### Volume per atom and density across crystals that contain gallium

This brief covers 16 crystals that contain gallium. The volume per atom and density in the table come from my PET-OMat-S calculations in UPET 0.3.1. Mean atomic masses come from the chemical formulas and are not part of the computed results.

| crystal | structure | mean atomic mass (u) | volume per atom (Å³) | density (g/cm³) |
|---|---|---|---|---|
| Mg3ScGaO6 | R3m | 26 | 11.87 | 3.6 |
| YAl2GaN4 | P2/m | 34 | 10.40 | 5.4 |
| Al4Ga4AsN7 | Pm | 35 | 12.41 | 4.7 |
| Al2Ga2InN5 | Cm | 38 | 12.04 | 5.2 |
| LaYGa2O6 | I-42m | 46 | 11.70 | 6.6 |
| AlGa5P6 | P3m1 | 47 | 20.90 | 3.7 |
| AlGa3As2P2 | R3m | 56 | 22.24 | 4.2 |
| Al2Ga2SbAs2P | Ama2 | 62 | 24.41 | 4.2 |
| NbCr2Ga | Ama2 | 67 | 14.05 | 7.9 |
| AlGa7As8 | P-4m2 | 70 | 23.79 | 4.9 |
| Al2Ga3Sb4As | Cm | 83 | 28.70 | 4.8 |
| Ga2In2Sb3P | R3m | 96 | 30.97 | 5.1 |
| GaSb | P4/mmm | 96 | 26.31 | 6.0 |
| ZnGa2Te4 | Ama2 | 102 | 31.83 | 5.3 |
| AlGaBi2 | P-4m2 | 129 | 33.78 | 6.3 |
| Cs2GaAuI6 | P4/mmm | 129 | 40.63 | 5.3 |

Of all entries, Cs2GaAuI6 shows the largest volume per atom, 40.63 Å³. At the other end is YAl2GaN4, with 10.40 Å³. Where the mean atomic mass is higher, the volume per atom is usually larger too. I note an exception in LaYGa2O6 and Al4Ga4AsN7. The mean atomic mass is 46 u for LaYGa2O6 and 35 u for Al4Ga4AsN7, and the volume per atom is 11.70 Å³ and 12.41 Å³, so the volume per atom of LaYGa2O6 is smaller.